# Results for crystals that contain mercury: density, volume per atom and minimum direct gap

The table lists the density, volume per atom and minimum direct gap of 16 crystals that contain mercury, calculated with PBE in VASP.

```
crystal             density (g/cm³)  volume per atom (Å³)  minimum direct gap (eV)
Mg3HgS4 (P3m1)                  3.5                 24.00                      1.3
Al2HgS4 (P-42m)                 3.9                 23.23                      1.6
Mg2HgS3 (P6_3mc)                3.9                 24.32                      1.1
Cs2CdHgCl6 (Fm-3m)              4.2                 30.93                      0.5
ZnGa4HgS8 (C2)                  4.3                 22.30                      1.6
Li2HgI4 (P-42m)                 4.5                 38.43                      1.6
K2HgO2 (I4/mmm)                 4.6                 22.59                      2.1
Mg2Zn3Hg3S8 (P3m1)              4.9                 23.37                      0.4
BaHgGeSe4 (Ama2)                5.5                 31.54                      1.4
Cd2HgS3 (P6_3mc)                5.5                 26.40                      0.4
Zn3HgSe2S2 (Cm)                 5.5                 23.47                      0.6
Cd3HgSe2S2 (Pmm2)               5.6                 28.14                      0.3
Zn2Cd3HgSe6 (Cm)                5.7                 27.81                      0.3
Cd5HgTe6 (P3m1)                 5.8                 36.47                      0.2
ZnHgSeS (R3m)                   6.2                 25.22                      0.2
CdCo4HgO8 (F-43m)               7.4                 10.90                      0.5
```

As a rule, the density is lower for the crystals whose minimum direct gap is larger. The tendency does not hold for K2HgO2 and Mg3HgS4. Although K2HgO2 has the larger minimum direct gap, 2.1 eV against 1.3 eV, its density of 4.6 g/cm³ is higher than the 3.5 g/cm³ of Mg3HgS4. The 6 crystals that contain cadmium have a mean minimum direct gap of 0.4 eV. The others average 1.2 eV.